## Computed mean nearest-neighbour distance, electron affinity, ionisation energy and minimum direct gap for films that contain oxygen

This table holds mean nearest-neighbour distance, electron affinity, ionisation energy and minimum direct gap for 8 films that contain oxygen. The calculations used PBE as implemented in VASP.

```
crystal         crystal structure                    film  mean nearest-neighbour distance (Å)  electron affinity (eV)  ionisation energy (eV)  minimum direct gap (eV)
ZnSnO3(10-11)                 R-3                   8.8 Å                                 2.01                     5.6                     6.8                     1.22
HfO2(001)                       –  8 Å, Hf at the surface                                 2.00                     2.0                     5.2                     3.23
TiO2(100)                P4_2/mnm                  11.6 Å                                 1.89                     5.6                     7.6                     2.03
LaNbSi2O8(100)              I-4m2                   3.5 Å                                 1.73                     5.4                     6.7                     1.27
In2O3(0001)                  R-3c                   7.4 Å                                 2.09                     5.1                     6.6                     1.51
Li2O(111)            antifluorite                  21.4 Å                                 2.00                     1.0                     3.9                     2.97
ZrHfO4(010)                    Pc                  10.6 Å                                 2.02                     3.1                     7.0                     3.97
SiGeO4(100)                  Cmmm                   9.2 Å                                 1.78                     5.5                     7.8                     2.31
```

Crystals with a larger electron affinity mostly have a higher ionisation energy as well. LaNbSi2O8(100) is an exception. Its electron affinity is larger than that of ZrHfO4(010) (5.4 eV against 3.1 eV), but its ionisation energy is lower (6.7 eV against 7.0 eV).